**The transverse speed of sound and effective electron mass of crystals of space group R-3**

Below are calculated values of the transverse speed of sound and effective electron mass for 6 crystals of space group R-3. The method is PBE, and the program is GPAW 26.7.0. The column with the mean atomic mass is not a computed result. It is derived from the formula.

```
crystal  mean atomic mass (u)  transverse speed of sound (km/s)  electron mass (mₑ)
CdSnS3                  65.46                             1.543                 0.1
MgTiSe3                 61.82                             2.407                 1.0
AlInS3                  47.60                             2.894                 0.1
RbAsF6                  34.30                             1.292                 1.1
AlInF6                  31.97                             2.926                 0.6
ScAlO3                  23.99                             5.009                 2.7
```

In most cases, a higher transverse speed of sound goes with a lower mean atomic mass. MgTiSe3 and RbAsF6 go against this tendency. The transverse speed of sound of MgTiSe3 is higher, 2.407 km/s against 1.292 km/s. Yet its mean atomic mass is higher, 61.82 u against 34.30 u.

Of all crystals in the table, ScAlO3 has the highest transverse speed of sound, at 5.009 km/s. The lowest transverse speed of sound belongs to RbAsF6, at 1.292 km/s. If only the 3 crystals that contain aluminium are counted, the mean transverse speed of sound is 3.610 km/s. The other crystals give a mean of 1.747 km/s.